**Computed maximum atomic spin moment and density of states near the Fermi level, crystals of space group P4/mmm that contain oxygen**

For 9 crystals of space group P4/mmm that contain oxygen I calculated the maximum atomic spin moment and density of states near the Fermi level with PBEsol, using SIESTA 5.4.2. The results are in the table.

| crystal | max. spin moment of an atom (μB) | DOS within 0.2 eV of the Fermi level (states/eV per atom) |
|---|---|---|
| SrCaRu2O6 | 0.9 | 0.638 |
| Ba2MnFeO6 | 2.9 | 0.323 |
| Ca2VFeO6 | 2.4 | 0.261 |
| Sr2TiCrO6 | 1.7 | 0.298 |
| Sr2HfCrO6 | 1.8 | 0.377 |
| BaSrRu2O6 | 1.1 | 0.527 |
| Sr2ZrCrO6 | 1.8 | 0.385 |
| La2NiSiO6 | 0.4 | 0.156 |
| Sr2NbFeO6 | 3.0 | 0.273 |

SrCaRu2O6 has the highest density of states near the Fermi level in the table, 0.638 states/eV per atom, and La2NiSiO6 has the lowest density of states near the Fermi level, 0.156 states/eV per atom. There is no clear tendency linking density of states near the Fermi level and maximum atomic spin moment among these entries.

Replacing one element by the next in its group gives Sr2TiCrO6 0.298 states/eV per atom, Sr2ZrCrO6 0.385 states/eV per atom, Sr2HfCrO6 0.377 states/eV per atom, so the density of states near the Fermi level does not move steadily either way. The 6 crystals that contain strontium have a mean density of states near the Fermi level of 0.416 states/eV per atom, the others one of 0.247 states/eV per atom.